We ran PBE calculations in VASP 6.6.1 on 13 crystals of two elements, and what you see in the table are the resulting mean nearest-neighbour distance, product of resistivity and mean free path, formation energy and Drude plasma energy.

```
crystal             mean nearest-neighbour distance (Å)  resistivity × mean free path (×10⁻¹⁶ Ω m²)  formation energy (eV/atom)  Drude plasma energy (eV)
W3Mo (Cu3Au type)                                 2.850                                         4.8                      0.4696                      7.67
FeCo3 (P-3m1)                                     2.469                                         6.6                      0.0463                      5.60
TaAl (CsCl type)                                  2.792                                         7.0                      0.0833                      6.09
AlCu3 (Cu3Au type)                                2.610                                         7.1                     -0.1804                      8.79
W3Mo (P2/m)                                       2.750                                         8.0                      0.0003                      7.47
AgW2 (CdI2 type)                                  2.656                                         8.9                      0.5623                      5.57
LaAg (CsCl type)                                  3.318                                        11.2                     -0.2681                      4.85
LaC2 (I4/mmm)                                     1.744                                        12.5                     -0.2567                      5.60
TaNi2 (I4/mmm)                                    2.600                                        13.3                     -0.3375                      4.13
TaC (P-62m)                                       2.171                                        13.5                     -0.1490                      3.05
ZrHf3 (Imm2)                                      3.139                                        14.7                      0.0006                      3.91
MoC (WC type)                                     2.199                                        16.7                     -0.1899                      4.16
YBi (rock salt)                                   3.165                                        59.7                     -0.9161                      2.43
```

If you sort by Drude plasma energy, the product of resistivity and mean free path mostly goes down, so a higher Drude plasma energy tends to come with a smaller product of resistivity and mean free path. Not every crystal fits, though. W3Mo (P2/m) has a Drude plasma energy of 7.47 eV against 5.60 eV for FeCo3, but its product of resistivity and mean free path, at 8.0 ×10⁻¹⁶ Ω m², is larger than the 6.6 ×10⁻¹⁶ Ω m² of FeCo3. The Drude plasma energy spans from 2.43 eV for YBi up to 8.79 eV for AlCu3.